# Comparing effective hole mass, effective electron mass, band gap and energy above the bulk across single layers

Here, 7 single layers are listed with their effective hole mass, effective electron mass, band gap and energy above the bulk. Each value was computed with r2SCAN+rVV10 in the unnamed code.

<table>
<tr><th>crystal</th><th>hole mass (mₑ)</th><th>electron mass (mₑ)</th><th>band gap (eV)</th><th>energy above the bulk (J/m²)</th></tr>
<tr><td>BiSbTe3</td><td>0.385</td><td>0.11</td><td>1.0</td><td>0.3</td></tr>
<tr><td>WTe2</td><td>0.391</td><td>0.30</td><td>1.2</td><td>0.4</td></tr>
<tr><td>W4S3O5</td><td>1.141</td><td>0.37</td><td>1.5</td><td>0.3</td></tr>
<tr><td>SnS2</td><td>0.452</td><td>0.37</td><td>2.0</td><td>0.3</td></tr>
<tr><td>ZnPbO2</td><td>0.550</td><td>0.45</td><td>2.1</td><td>0.3</td></tr>
<tr><td>MgMn2O8</td><td>2.007</td><td>5.17</td><td>2.1</td><td>0.3</td></tr>
<tr><td>MoO3</td><td>1.164</td><td>0.66</td><td>2.2</td><td>0.4</td></tr>
</table>

The band gap and the effective electron mass seem to rise together. There may be exceptions to this. The trend does not hold for MoO3 and MgMn2O8. MoO3 has a band gap of 2.2 eV, while MgMn2O8 has 2.1 eV. However, MoO3 has an effective electron mass of 0.66 mₑ, which is smaller than the 5.17 mₑ of MgMn2O8.